For 16 crystals of space group Fm-3m I calculated the elastic constant C12 and shear modulus with MACE-MPA-0, running the calculations in MACE 0.3.16. The table lists the results. Unlike the other columns, the mean atomic mass needs no calculation beyond the formula.

| crystal | C12 (GPa) | shear modulus (GPa) | mean atomic mass (u) |
|---|---|---|---|
| Cs2SnCl6 | 4.4 | 6.01 | 66.36 |
| Cs2KScH6 | 6.8 | 13.54 | 35.59 |
| Cs2SnI6 | 7.7 | 3.32 | 127.33 |
| BaSr3 | 10.6 | 4.36 | 100.05 |
| Cs2PtH6 | 12.4 | 7.94 | 51.88 |
| Cs2NaCrF6 | 26.7 | 18.86 | 45.48 |
| Mg7Zr | 37.0 | 20.22 | 32.67 |
| Mg7Hf | 37.3 | 20.30 | 43.58 |
| Mg7Ti | 37.5 | 17.87 | 27.25 |
| Mg7Nb | 43.7 | 21.95 | 32.88 |
| SrCaZr2O6 | 77.7 | 84.49 | 40.61 |
| Ba2FeBiO6 | 80.1 | 63.39 | 63.55 |
| NaNdZr2O6 | 82.7 | 79.56 | 44.57 |
| NaNdTa2O6 | 105.8 | 62.26 | 62.51 |
| FeCu7 | 119.5 | 45.27 | 62.58 |
| Nb6AlSnC2 | 129.1 | 58.85 | 72.72 |

As a rule, the shear modulus is higher where the elastic constant C12 is higher, though not in every case. This does not hold for FeCu7 and SrCaZr2O6: FeCu7 has the higher elastic constant C12 of the two, 119.5 GPa against 77.7 GPa, and still the lower shear modulus, 45.27 GPa against 84.49 GPa.

I see the same kind of exception for Nb6AlSnC2 and NaNdZr2O6. With 129.1 GPa, Nb6AlSnC2 has a higher elastic constant C12 than NaNdZr2O6 with 82.7 GPa, but its shear modulus of 58.85 GPa is lower than the 79.56 GPa of NaNdZr2O6. In this table SrCaZr2O6 reaches the highest shear modulus, 84.49 GPa, while Cs2SnI6 has the lowest shear modulus, 3.32 GPa.